# Maximum shift of a host atom, defect formation energy, density of states near the Fermi level and outward shift of the neighbours in a set of carbon vacancies

I calculated the maximum shift of a host atom, defect formation energy, density of states near the Fermi level and outward shift of the neighbours of 8 carbon vacancies with r2SCAN in VASP and list the results in the table below.

```
crystal  crystal structure                                               defect  max. shift of a host atom (Å)  defect formation energy (eV)  DOS within 0.4 eV of the Fermi level (states/eV per atom)  mean outward shift of neighbours (Å)
ZrNbCN              P4/mmm                          C vacancy, cell of 31 atoms                           0.14                         0.478                                                       0.36                                   0.1
TaNbC2                P2/m            C vacancy (site 3 of 4), cell of 23 atoms                           0.07                         0.600                                                       0.34                                   0.1
Hf2InC            P6_3/mmc                          C vacancy, cell of 31 atoms                           0.07                         3.859                                                       0.32                                   0.1
Ge7C                 P-43m                          C vacancy, cell of 31 atoms                           0.12                         0.152                                                       0.30                                  -0.1
HfTaC2              P4/mmm  C vacancy (next to 4 Hf and 2 Ta), cell of 31 atoms                           0.14                         1.656                                                       0.25                                   0.1
Ge2PbC3               P3m1            C vacancy (site 2 of 3), cell of 23 atoms                           0.18                        -2.562                                                       0.20                                   0.2
Si5C                  P2/m                          C vacancy, cell of 23 atoms                           1.85                         0.402                                                       0.18                                   0.3
Hf4TaC5               I4/m  C vacancy (next to 5 Hf and 1 Ta), cell of 29 atoms                           0.13                         1.606                                                       0.17                                   0.1
```

A larger outward shift of the neighbours mostly goes along with a larger maximum shift of a host atom in this set. Compare the C vacancy in TaNbC2 and the C vacancy in Ge7C. The outward shift of the neighbours of the C vacancy in TaNbC2 is larger (0.1 Å against -0.1 Å), but its maximum shift of a host atom is smaller (0.07 Å against 0.12 Å), contrary to the tendency.

Here the defects carry no charge, and atoms removed or added are exchanged with the pure elements.